VASP 6.6.1 calculations with r2SCAN gave the density of states near the Fermi level and maximum shift of a host atom of the 11 zirconium vacancies in the table.

| crystal | crystal structure | defect | DOS within 0.4 eV of the Fermi level (states/eV per atom) | max. shift of a host atom (Å) |
|---|---|---|---|---|
| ZrTaSi2 | R-3m | Zr vacancy, cell of 27 atoms | 0.493 | 0.172 |
| ZrNbF6 | Fm-3m | Zr vacancy, cell of 31 atoms | 0.441 | 0.222 |
| Zr4WC5 | R-3m | Zr vacancy (site 2 of 2), cell of 29 atoms | 0.380 | 0.138 |
| ZrTiNO | R3m | Zr vacancy, cell of 27 atoms | 0.353 | 0.173 |
| ZrTiWSi6 | P2 | Zr vacancy, cell of 35 atoms | 0.318 | 0.166 |
| ZrTi2C3 | P-3m1 | Zr vacancy, cell of 23 atoms | 0.279 | 0.081 |
| Zr2Hf3N5 | R-3m | Zr vacancy, cell of 29 atoms | 0.251 | 0.081 |
| Zr3Hf2CN4 | R3m | Zr vacancy (site 1 of 3), cell of 29 atoms | 0.248 | 0.123 |
| Zr2HfCN2 | P3m1 | Zr vacancy (next to 6 N), cell of 23 atoms | 0.175 | 0.117 |
| ZrSiO | P4/nmm | Zr vacancy, cell of 23 atoms | 0.161 | 0.210 |
| ZrHfSe4 | R-3m | Zr vacancy, cell of 23 atoms | 0.150 | 1.535 |

The table shows no clear relation between density of states near the Fermi level and maximum shift of a host atom.